# Calculated defect formation energy, outward shift of the neighbours and maximum shift of a host atom of point defects in crystals that contain scandium

Listed below are the defect formation energy, outward shift of the neighbours and maximum shift of a host atom of 8 point defects in crystals that contain scandium, each of them calculated at the PBEsol level with the unnamed plane-wave code.

```json
[
  {"crystal": "ScZrHg6", "crystal structure": "P-6m2", "defect": "Zr-on-Hg antisite (site 1 of 2), cell of 24 atoms", "defect formation energy (eV)": 0.29, "mean outward shift of neighbours (Å)": -0.017, "max. shift of a host atom (Å)": 0.16},
  {"crystal": "ScPd7As2", "crystal structure": "I4/mmm", "defect": "Pd vacancy (10-fold site), cell of 29 atoms", "defect formation energy (eV)": 0.77, "mean outward shift of neighbours (Å)": -0.028, "max. shift of a host atom (Å)": 0.09},
  {"crystal": "ScAlN2", "crystal structure": "C2/m", "defect": "Al-on-Sc antisite (site 1 of 2), cell of 24 atoms", "defect formation energy (eV)": 1.36, "mean outward shift of neighbours (Å)": -0.065, "max. shift of a host atom (Å)": 0.09},
  {"crystal": "Sc3Ga2InN6", "crystal structure": "Cm", "defect": "N vacancy (site 2 of 6), cell of 23 atoms", "defect formation energy (eV)": 2.01, "mean outward shift of neighbours (Å)": 0.027, "max. shift of a host atom (Å)": 0.14},
  {"crystal": "ScNiSb", "crystal structure": "half-Heusler", "defect": "Sc-on-Ni antisite, cell of 24 atoms", "defect formation energy (eV)": 4.43, "mean outward shift of neighbours (Å)": 0.163, "max. shift of a host atom (Å)": 0.26},
  {"crystal": "Sc3TiN4", "crystal structure": "Pm-3m", "defect": "Ti vacancy, cell of 31 atoms", "defect formation energy (eV)": 4.97, "mean outward shift of neighbours (Å)": 0.212, "max. shift of a host atom (Å)": 0.21},
  {"crystal": "Sc2AlGaO6", "crystal structure": "R3", "defect": "O vacancy (site 2 of 2), cell of 39 atoms", "defect formation energy (eV)": 5.47, "mean outward shift of neighbours (Å)": -0.065, "max. shift of a host atom (Å)": 0.55},
  {"crystal": "Y3Sc4N7", "crystal structure": "C2/m", "defect": "Y vacancy (site 1 of 2), cell of 41 atoms", "defect formation energy (eV)": 8.56, "mean outward shift of neighbours (Å)": 0.162, "max. shift of a host atom (Å)": 0.25}
]
```

Of all the crystals listed, the Y vacancy in Y3Sc4N7 shows the highest defect formation energy (8.56 eV), while the lowest defect formation energy belongs to the Zr-on-Hg antisite in ScZrHg6 (0.29 eV). In most cases, a crystal whose defect formation energy is higher than that of another also has the larger maximum shift of a host atom of the two, though some pairs depart from this pattern. The comparison between the Al-on-Sc antisite in ScAlN2 and the Zr-on-Hg antisite in ScZrHg6 does not fit this picture. The defect formation energy of the Al-on-Sc antisite in ScAlN2 is 1.36 eV, higher than the 0.29 eV of the Zr-on-Hg antisite in ScZrHg6, but the maximum shift of a host atom of the Al-on-Sc antisite in ScAlN2 is smaller, at 0.09 Å compared with 0.16 Å.

Here the defects carry no charge, and their energies are defined with respect to atoms exchanged with the pure elements.